Using UPET 0.3.1 with PET-OMat-S, we computed the formation energy, transverse speed of sound and mean nearest-neighbour distance of 16 crystals of space group P-3m1 that contain carbon. The results are listed in the table.

\begin{tabular}{lrrr}
\hline
crystal & formation energy (eV/atom) & transverse speed of sound (km/s) & mean nearest-neighbour distance (Å) \\
\hline
Lu2MgC2 & -0.0674 & 2.32 & 2.457 \\
ZrTaAlC & -0.6119 & 3.45 & 2.397 \\
HfTaAlC & -0.6329 & 3.12 & 2.384 \\
NbAlWC & -0.2750 & 3.31 & 2.318 \\
TiAlWC & -0.4052 & 3.65 & 2.286 \\
TiAlMoC & -0.4926 & 4.52 & 2.279 \\
Zr2HfCN2 & -1.5673 & 4.06 & 2.274 \\
ZrTiC2 & -0.8356 & 5.30 & 2.259 \\
Ta2NbC3 & -0.6046 & 3.80 & 2.230 \\
Ta2MoC3 & -0.3797 & 3.68 & 2.216 \\
HfTi2C3 & -0.8767 & 4.56 & 2.212 \\
TiCrAlC & -0.4577 & 4.87 & 2.195 \\
CaAl2C2 & -0.2656 & 5.92 & 2.193 \\
Ta2CrC3 & -0.3502 & 3.77 & 2.166 \\
Nb4V2C3 & -0.4623 & 3.00 & 2.138 \\
Hf3Ti3Al6C10 & -0.5635 & 4.77 & 2.097 \\
\hline
\end{tabular}

Lu2MgC2 had the highest formation energy of all the crystals, −0.0674 eV/atom, whereas the formation energy of Zr2HfCN2 was the lowest, −1.5673 eV/atom. The formation energy and the transverse speed of sound did not appear to be related in any clear way. For TiCrAlC and Nb4V2C3, the formation energy was nearly equal, −0.4577 eV/atom against −0.4623 eV/atom, yet the transverse speed of sound differed clearly, 4.87 km/s against 3.00 km/s.